Calculations with r2SCAN in VASP give the maximum atomic spin moment and maximum gap near the Fermi level of 12 point defects in crystals that contain silicon, collected in the table. The structures used here were obtained from an earlier relaxation with PBE.

| crystal | crystal structure | defect | max. spin moment of an atom (μB) | max. gap near the Fermi level (eV) |
|---|---|---|---|---|
| Y2Si2O7 | C2/m | 16.7% Ga | 0.365 | 5.013 |
| ZrHfSi2O8 | I-4m2 | Al-doped, cell of 36 atoms | 0.105 | 5.001 |
| SiGeO4 | I-4 | Ga-doped, cell of 30 atoms | 0.192 | 4.685 |
| ZrSiO4 | I4_1/a | 25% In | 0.085 | 4.448 |
| SiO2 | P3_221 | N-doped, cell of 27 atoms | 0.582 | 3.703 |
| MgZnSiGeO6 | R3 | Ge vacancy, cell of 39 atoms | 0.518 | 2.977 |
| Si3N4 | P6_3/m | 12.5% C | 0.383 | 2.693 |
| Li2Si2O5 | Ccc2 | V-doped, cell of 36 atoms | 0.953 | 2.446 |
| Si2N2O | Cmc2_1 | Sb-doped, cell of 30 atoms | 0.220 | 2.189 |
| Zr2HfSiO8 | Cmm2 | Zr vacancy (site 2 of 2), cell of 23 atoms | 0.697 | 2.153 |
| Si2GeN4 | Cc | Si vacancy (site 1 of 2), cell of 27 atoms | 0.533 | 2.147 |
| Si3GeO8 | Cmmm | 12.5% N | 0.611 | 1.774 |

In most cases, the maximum gap near the Fermi level is smaller where the maximum atomic spin moment is larger. The trend does not hold for N-doped SiO2 and Sb-doped Si2N2O. Although the maximum atomic spin moment of N-doped SiO2 is larger (0.582 μB versus 0.220 μB), its maximum gap near the Fermi level, 3.703 eV, is larger than that of Sb-doped Si2N2O, 2.189 eV. Crystals that contain nitrogen, 3 in number, average 2.343 eV in maximum gap near the Fermi level, while the rest average 3.578 eV.